**Calculated density and basal-plane product of resistivity and mean free path across crystals that contain indium**

Listed below are 11 crystals that contain indium, each with its density and basal-plane product of resistivity and mean free path as calculated with PBEsol in VASP. It should be kept in mind that calculations like these say nothing about whether each crystal can be made, and some are known only on paper.

| crystal | density (g/cm³) | basal-plane product of resistivity and mean free path (×10⁻¹⁶ Ω m²) |
|---|---|---|
| InNi3PdBi (P3m1) | 11.4 | 8.796 |
| InAgAuSn (P3m1) | 10.1 | 10.242 |
| InCuAgPd (P3m1) | 10.1 | 9.559 |
| In5Ag (P4/mmm) | 8.0 | 7.584 |
| InNiCu (I4mm) | 9.5 | 7.874 |
| In2Ni (I4/mcm) | 8.8 | 9.627 |
| InCu5 (P-62m) | 9.3 | 9.284 |
| In2Ag (I4/mcm) | 8.6 | 9.052 |
| InCuPd2 (P4/mmm) | 10.9 | 21.691 |
| InNiAuSn (P3m1) | 10.6 | 7.618 |
| InHg (R-3m) | 10.6 | 8.713 |

Of the crystals listed, InCuPd2 has the largest basal-plane product of resistivity and mean free path, 21.691 ×10⁻¹⁶ Ω m², and In5Ag the smallest, 7.584 ×10⁻¹⁶ Ω m². Judging from this table, the density says little about the basal-plane product of resistivity and mean free path. The 3 crystals that contain palladium have a mean basal-plane product of resistivity and mean free path of 13.349 ×10⁻¹⁶ Ω m², the others one of 8.749 ×10⁻¹⁶ Ω m².